Calculated effective electron mass and mean nearest-neighbour distance of crystals that contain oxygen

For 18 crystals that contain oxygen, the effective electron mass and mean nearest-neighbour distance were calculated with PBE, using SIESTA, and the results are collected in the following table.

| crystal | electron mass (mₑ) | mean nearest-neighbour distance (Å) |
|---|---|---|
| MgZnO2 (R-3m) | 0.26 | 2.141 |
| Sr2ZrHfO6 (C2/m) | 0.61 | 2.186 |
| K2Sn2O3 (R-3m) | 0.32 | 2.369 |
| CdAgPO4 (Cmcm) | 0.33 | 1.790 |
| BaCaHf2O6 (P4/mmm) | 0.48 | 2.248 |
| LuAl2GaO6 (Cm) | 0.34 | 1.851 |
| RbAgO (I4/mmm) | 0.54 | 2.355 |
| GaInO3 (R3c) | 0.15 | 2.011 |
| YBiH2O4 (Pm) | 0.52 | 1.658 |
| Mg3Zn2O5 (R-3m) | 0.30 | 2.136 |
| La2ScAlO6 (Fm-3m) | 0.65 | 2.086 |
| Sr4ZrHf3O12 (P4/m) | 0.65 | 2.198 |
| CaZr2PbO6 (P4mm) | 0.50 | 2.139 |
| ScTaO4 (Pnc2) | 1.48 | 1.963 |
| Y2AlGaO6 (R-3) | 0.54 | 1.988 |
| KTaO3 (cubic perovskite) | 0.40 | 2.177 |
| KNaTaNbO6 (R3m) | 0.54 | 2.092 |
| ZrHfGe2O8 (I-4m2) | 0.48 | 1.845 |

At one end of the range lies K2Sn2O3, whose mean nearest-neighbour distance of 2.369 Å is the largest in the table. At the other end lies YBiH2O4, with 1.658 Å. No clear relation between the mean nearest-neighbour distance and the effective electron mass can be seen in this table. If ScTaO4 is compared with Y2AlGaO6, the values of mean nearest-neighbour distance, 1.963 Å and 1.988 Å, are seen to be close, while those of effective electron mass, 1.48 mₑ and 0.54 mₑ, are not.